## A table of surface energy and band gap for films with (110) faces that contain chlorine

For each of 12 films with (110) faces that contain chlorine, the table shows the surface energy and band gap. These are calculated values (PBE, VASP 6.6.1).

| crystal | crystal structure | film | surface energy (J/m²) | band gap (eV) |
|---|---|---|---|---|
| Tl2WCl6(110) | Fm-3m | 7.1 Å | 0.05 | 0.0 |
| FeH4Cl2O2(110) | C2/m | 11.5 Å | 0.09 | 0.0 |
| AgCl(110) | rock salt | 11.9 Å | 0.26 | 1.1 |
| Cs2PbCl6(110) | Fm-3m | 15.3 Å | 0.07 | 1.4 |
| CsTlICl(110) | P4mm | 3.5 Å | 0.09 | 2.9 |
| CsTlBrCl(110) | P4mm | 3.4 Å | 0.09 | 3.2 |
| Cs3K2Cl5(110) | P4/mmm | 8.6 Å | 0.14 | 4.1 |
| KCl(110) | CsCl type | 13.6 Å | 0.18 | 4.2 |
| NaCl(110) | rock salt | 8.0 Å | 0.31 | 4.3 |
| RbKCl2(110) | P4/mmm | 19.7 Å | 0.10 | 4.8 |
| BaCl2(110) | fluorite | 15.5 Å | 0.24 | 4.8 |
| LiCl(110) | rock salt | 20.0 Å | 0.30 | 5.2 |

Ordering the crystals by rising surface energy puts them roughly in order of rising band gap too. AgCl(110) and RbKCl2(110) run the other way. The surface energy of AgCl(110), at 0.26 J/m², is higher than the 0.10 J/m² of RbKCl2(110), yet the band gap of AgCl(110) is smaller, at 1.1 eV against 4.8 eV. The mean band gap is 4.4 eV among the 3 crystals that contain potassium and 2.5 eV among the others.